Crystals that contain silicon: minimum direct gaps

For 16 crystals that contain silicon, the minimum direct gaps were calculated with PBE, using VASP, and the results are collected in the following table. The crystal structures had been relaxed beforehand with PBEsol. Unlike the other quantities, the mean atomic mass is not calculated but derived from the chemical formula.

| crystal | structure | minimum direct gap (eV) | mean atomic mass (u) |
|---|---|---|---|
| Si7Sn3 | Imm2 | 0.420 | 55.3 |
| Si3Ge | Cm | 0.670 | 39.2 |
| ZnSiN2 | P3m1 | 0.753 | 30.4 |
| SiGe2PbO8 | Cmm2 | 0.805 | 42.4 |
| BaAlSiH | P3m1 | 1.218 | 48.4 |
| SnSiO4 | P-3m1 | 1.831 | 35.1 |
| Si2GePbO8 | C2 | 2.047 | 38.7 |
| ZnSiS3 | Cc | 2.599 | 37.9 |
| HfSiO4 | Pmn2_1 | 2.960 | 45.1 |
| SiGeO4 | Cmmm | 3.099 | 27.5 |
| ZnSiO3 | Ibam | 3.664 | 28.3 |
| ZrSiO4 | I4_1/a | 4.421 | 30.6 |
| HfSiO4 | P6_3mc | 4.803 | 45.1 |
| MgSiN2 | R-3m | 5.197 | 20.1 |
| ZrSi2O6 | C2 | 5.522 | 27.0 |
| SiO2 | P6_422 | 5.697 | 20.0 |

The minimum direct gap is largest for SiO2, at 5.697 eV, and smallest for Si7Sn3, at 0.420 eV. In general, the minimum direct gap decreases as the mean atomic mass increases, although the correspondence is not strict. One departure concerns HfSiO4 (P6_3mc) and ZnSiN2. With a mean atomic mass of 45.1 u, HfSiO4 (P6_3mc) exceeds ZnSiN2 (30.4 u), while its minimum direct gap, at 4.803 eV, is larger than that of ZnSiN2, at 0.753 eV.